### Calculated density and net spin moment per atom of crystals of space group Imma

The table below gives the density and net spin moment per atom of 8 crystals of space group Imma, as calculated with PBEsol in VASP 6.6.1.

```
crystal	density (g/cm³)	net moment per atom (μB)
CoRh	11.08	0.949
MnFe2Co	8.60	1.991
AlCoCu	6.78	0.290
AlCuSnO4	5.84	0.041
GaFe2O4	5.67	0.081
VZnCrO4	5.41	0.143
LiTiCrO4	4.04	0.000
Fe2PS5	3.70	0.066
```

- Of the crystals in the table, CoRh has the highest density, at 11.08 g/cm³, and Fe2PS5 the lowest, at 3.70 g/cm³.
- The density generally increases with the net spin moment per atom. Where the net spin moment per atom is larger, the density is for the most part higher too.
- The tendency does not hold for VZnCrO4 and AlCuSnO4. With a net spin moment per atom of 0.143 μB, VZnCrO4 lies above AlCuSnO4 at 0.041 μB, yet the density of VZnCrO4 is lower, with 5.41 g/cm³ against 5.84 g/cm³.
- Of the crystals listed, 3 contain cobalt. Their mean density is 8.82 g/cm³, compared with 4.93 g/cm³ for the others.